Calculated ionisation energy and band gap for films with (010) faces that contain selenium

Table lists 13 films with (010) faces that contain selenium with ionisation energy and band gap, calculated with PBEsol in VASP.

\begin{tabular}{lrrrr}
\hline
crystal & crystal structure & film & ionisation energy (eV) & band gap (eV) \\
\hline
GaAgSeS(010) & Cc & 4.1 Å & 6.12 & 2.3 \\
HfTiSe4(010) & Pc & 6.5 Å & 6.04 & 1.0 \\
MgCd2Te2Se(010) & Cm & 11.2 Å & 5.60 & 1.7 \\
Cd3TeSeS(010) & Cm & 6.5 Å & 5.57 & 1.6 \\
Ga2Se3(010) & Cc & 5.8 Å & 5.51 & 1.4 \\
MgZn2Te2Se(010) & Imm2 & 4.3 Å & 5.40 & 1.8 \\
La3B3Se2O7(010) & – & 8 Å, Se at the surface & 5.10 & 1.6 \\
Ge2SeS(010) & Cm & 7.7 Å & 4.90 & 0.8 \\
BiSbTe2Se(010) & Cm & 4.3 Å & 4.82 & 1.2 \\
Bi2Sb2Te3Se3(010) & C2/m & 8.4 Å & 4.78 & 0.6 \\
NaLiY2Se4(010) & C2/m & 10.1 Å & 4.67 & 1.4 \\
Ge2SnSe3(010) & Cm & 6.0 Å & 4.65 & 0.6 \\
SnPb4Se5(010) & R-3m & 8.6 Å & 4.54 & 0.8 \\
\hline
\end{tabular}

- The ionisation energy of NaLiY2Se4(010) (4.67 eV) is close to that of Ge2SnSe3(010) (4.65 eV), but their band gap values are 1.4 eV and 0.6 eV.
- Crystals with a higher ionisation energy mostly have a larger band gap as well.
- HfTiSe4(010) and La3B3Se2O7(010) go against the trend. Ionisation energy: 6.04 eV and 5.10 eV. Band gap: 1.0 eV and 1.6 eV, so the band gap of HfTiSe4(010) is smaller.
- One more deviation concerns Ge2SeS(010) and NaLiY2Se4(010). Of the two, Ge2SeS(010) has the higher ionisation energy, 4.90 eV to 4.67 eV. Its band gap (0.8 eV) is nevertheless smaller than that of NaLiY2Se4(010) (1.4 eV).